**Minimum direct gap and effective electron mass of crystals that contain hydrogen**

Listed are 6 crystals that contain hydrogen with their minimum direct gap and effective electron mass, as calculated with PW91 in GPAW. The calculations use structures relaxed earlier with PBEsol.

| crystal | structure | minimum direct gap (eV) | electron mass (mₑ) |
|---|---|---|---|
| NaMgHBr2 | P2/m | 4.014 | 0.38 |
| NaMgHCl2 | P2/m | 4.566 | 0.45 |
| Li2HCl | R-3m | 4.104 | 0.47 |
| NaHO | P2_1/m | 3.195 | 0.48 |
| NaMgHI2 | P2/m | 3.163 | 0.48 |
| MgTeH2O5 | C2/c | 2.522 | 0.53 |

The effective electron mass broadly runs against the minimum direct gap: crystals whose minimum direct gap is larger mostly have a smaller effective electron mass. NaMgHCl2 departs from this: its minimum direct gap is larger than that of NaMgHBr2 (4.566 eV against 4.014 eV), yet its effective electron mass is larger (0.45 mₑ against 0.38 mₑ).

Whether each of these crystals can be made is not shown by such calculations. Some of them exist only on paper.